For 15 crystals of space group Pm, we calculate the transverse speed of sound and Poisson's ratio with MACE-MPA-0+D3(BJ), running the calculations in MACE, and collect the results in the table below. The mean atomic mass does not come from the calculations. It follows directly from the chemical formula.

| crystal | transverse speed of sound (km/s) | Poisson's ratio | mean atomic mass (u) |
|---|---|---|---|
| Cs3RbAs4O8 | 1.393 | 0.31 | 57 |
| Na2Sb2TeSe3 | 1.968 | 0.27 | 82 |
| AlGaIn2Sb3As | 1.994 | 0.32 | 96 |
| Zn4CdHgS6 | 2.156 | 0.35 | 64 |
| Ba2SeSO6 | 2.326 | 0.29 | 48 |
| GaIn3AsP3 | 2.432 | 0.32 | 73 |
| Al2Ga5InSb2P6 | 2.545 | 0.33 | 59 |
| Mg2Zn5CdO8 | 2.675 | 0.37 | 38 |
| ZnIn6SiN8 | 2.743 | 0.32 | 56 |
| Al3SbAs2 | 2.762 | 0.32 | 59 |
| MgZn2GaInO6 | 2.818 | 0.36 | 40 |
| Al4GaIn5P10 | 3.056 | 0.31 | 53 |
| Li6AsPO8 | 3.823 | 0.27 | 17 |
| ZnGa6SiN8 | 4.149 | 0.25 | 39 |
| ZnAl6SiN8 | 5.464 | 0.26 | 23 |

The table shows an opposing tendency: a higher transverse speed of sound usually goes with a lower mean atomic mass. The trend does not hold for Al3SbAs2 and Ba2SeSO6. The transverse speed of sound of Al3SbAs2 (2.762 km/s) exceeds that of Ba2SeSO6 (2.326 km/s), while the mean atomic mass of Al3SbAs2 (59 u) is higher than the 48 u of Ba2SeSO6.